Below are 9 crystals of space group Cm that contain oxygen, each with its mean nearest-neighbour distance and lattice parameter c as calculated with PBE+D3(BJ) in SIESTA.

\begin{tabular}{lrr}
\hline
crystal & mean nearest-neighbour distance (Å) & c (Å) \\
\hline
Al3InO6 & 1.8348 & 5.868 \\
AlGaO3 & 1.8403 & 5.774 \\
Al2GaInO6 & 1.8836 & 5.864 \\
Ga3InO6 & 1.9143 & 6.013 \\
MgZn7O8 & 1.9818 & 5.646 \\
MgZn3O4 & 1.9830 & 7.702 \\
GaInO3 & 1.9858 & 6.529 \\
MgZn6CdO8 & 1.9997 & 7.806 \\
Mg2Zn2Cd2S5O & 2.3027 & 6.180 \\
\hline
\end{tabular}

The lattice parameter c ranges from 5.646 Å for MgZn7O8 up to 7.806 Å for MgZn6CdO8. Crystals with a larger lattice parameter c mostly have a larger mean nearest-neighbour distance too. Al3InO6 and MgZn7O8 go against this. Al3InO6 has the larger lattice parameter c, 5.868 Å to 5.646 Å, while its mean nearest-neighbour distance of 1.8348 Å is smaller than the 1.9818 Å of MgZn7O8. Of the crystals here, 4 contain zinc. The lattice parameter c averages 6.833 Å among them and 6.010 Å among the rest.